Each row of the table is one of 6 crystals of space group Pm-3m that contain phosphorus, and the columns give the longitudinal speed of sound, lattice parameter a and Poisson's ratio. These values were obtained by calculation with PBE in Quantum ESPRESSO.

```json
[
  {"crystal": "Ca3PI3", "longitudinal speed of sound (km/s)": 3.9, "a (Å)": 6.20, "Poisson's ratio": 0.2393},
  {"crystal": "La4P3S", "longitudinal speed of sound (km/s)": 5.1, "a (Å)": 6.01, "Poisson's ratio": 0.2499},
  {"crystal": "La4PS3", "longitudinal speed of sound (km/s)": 5.0, "a (Å)": 5.92, "Poisson's ratio": 0.2692},
  {"crystal": "Y4P3N", "longitudinal speed of sound (km/s)": 6.3, "a (Å)": 5.51, "Poisson's ratio": 0.2116},
  {"crystal": "Ca3GeP", "longitudinal speed of sound (km/s)": 5.2, "a (Å)": 5.38, "Poisson's ratio": 0.2439},
  {"crystal": "Y4PN3", "longitudinal speed of sound (km/s)": 6.9, "a (Å)": 5.14, "Poisson's ratio": 0.1958}
]
```

- As a rough rule, crystals with a larger lattice parameter a tend to have a lower longitudinal speed of sound.
- La4P3S and La4PS3 run against this tendency. La4P3S has the larger lattice parameter a of the two (6.01 Å and 5.92 Å), while its longitudinal speed of sound is higher (5.1 km/s and 5.0 km/s).
- The largest lattice parameter a belongs to Ca3PI3 (6.20 Å), the smallest to Y4PN3 (5.14 Å).